Point defects in crystals that contain selenium: outward shift of the neighbours, defect formation energy, gap between filled and empty levels and maximum shift of a host atom

We calculated the outward shift of the neighbours, defect formation energy, gap between filled and empty levels and maximum shift of a host atom of 9 point defects in crystals that contain selenium with r2SCAN+D3(BJ), using the unnamed plane-wave code, and list them in the table.

```
crystal	crystal structure	defect	mean outward shift of neighbours (Å)	defect formation energy (eV)	gap between filled and empty levels (eV)	max. shift of a host atom (Å)
Al4TeSeS2	P3m1	S vacancy (site 2 of 2), cell of 71 atoms	-0.163	4.498	0.5	0.173
Sb2Se3	Pnma	Sb vacancy (6-fold site), cell of 39 atoms	-0.057	2.991	0.0	0.412
Hf3Se5S	Cm	Hf vacancy (next to 1 S and 5 Se), cell of 26 atoms	-0.036	8.249	0.0	0.214
Mo4Se5S3	Cm	S vacancy (site 3 of 3), cell of 23 atoms	-0.028	3.564	0.3	0.075
Bi4Te3Se3	R3m	Se-on-Bi antisite (site 1 of 4), cell of 30 atoms	-0.027	2.157	0.0	0.281
WMoSe2S2	Pm	Mo vacancy (site 2 of 2), cell of 23 atoms	0.013	5.813	0.1	0.471
ZrHf2Se6	C2/m	Zr-on-Hf antisite, cell of 27 atoms	0.019	-0.075	0.7	0.020
Zr3Se4S2	P-3m1	Se-on-S antisite, cell of 36 atoms	0.033	0.469	0.6	0.039
Mo4Te3Se4S	P3m1	Se-on-S antisite, cell of 48 atoms	0.039	0.329	0.2	0.040
```

- Among these crystals, the S vacancy in Al4TeSeS2 has the smallest outward shift of the neighbours, -0.163 Å, and the Se-on-S antisite in Mo4Te3Se4S the largest, 0.039 Å.
- On the whole, the outward shift of the neighbours is smaller where the defect formation energy is higher, although the rule is not strict.
- Not every pair fits, however. Compared with the Sb vacancy in Sb2Se3, the Mo vacancy in WMoSe2S2 has the higher defect formation energy, 5.813 eV against 2.991 eV, and still its outward shift of the neighbours of 0.013 Å is larger than the -0.057 Å of the Sb vacancy in Sb2Se3.
- The same departure appears when the Hf vacancy in Hf3Se5S is set against the S vacancy in Al4TeSeS2, since the Hf vacancy in Hf3Se5S has the higher defect formation energy of the two (8.249 eV versus 4.498 eV) while its outward shift of the neighbours is larger, at -0.036 Å as opposed to -0.163 Å.